Minimum optical phonon frequency, Young's modulus and volume per atom in a set of crystals that contain oxygen

We calculated the minimum optical phonon frequency, Young's modulus and volume per atom of 9 crystals that contain oxygen with SevenNet-0, using SevenNet. The results are summarized in the table.

| crystal | min. optical phonon at Γ (cm⁻¹) | Young's modulus (GPa) | volume per atom (Å³) |
|---|---|---|---|
| CuSn2O3 (Cmm2) | 49.51 | 29 | 17.9 |
| GeSnTe2O2 (Cmmm) | -156.81 | 65 | 21.4 |
| Sc2SeSO (P6_3mc) | 42.50 | 91 | 18.2 |
| Zn2PbO4 (Cmmm) | 65.14 | 111 | 13.2 |
| Zn4AlInO7 (P6_3/mmc) | 25.69 | 126 | 12.0 |
| Ba2TaSnO6 (P4/mmm) | 73.06 | 165 | 14.9 |
| In2Os2O7 (Fd-3m) | 61.25 | 180 | 11.9 |
| Nb2CO (Imm2) | 114.01 | 230 | 11.5 |
| Zr3HfO8 (R-3m) | 77.53 | 253 | 11.3 |

Crystals with a higher Young's modulus tend to have a smaller volume per atom. One exception is GeSnTe2O2. Its Young's modulus of 65 GPa is higher than the 29 GPa of CuSn2O3, but its volume per atom, 21.4 Å³, is larger than that of CuSn2O3, 17.9 Å³. On average, the Young's modulus is 86 GPa for the 3 crystals that contain tin, and 165 GPa for the rest.

A negative entry among these phonon frequencies marks an imaginary frequency. Where one appears, the structure is not stable in the form shown. These results say nothing about whether each crystal can actually be made. Some are known only from calculations.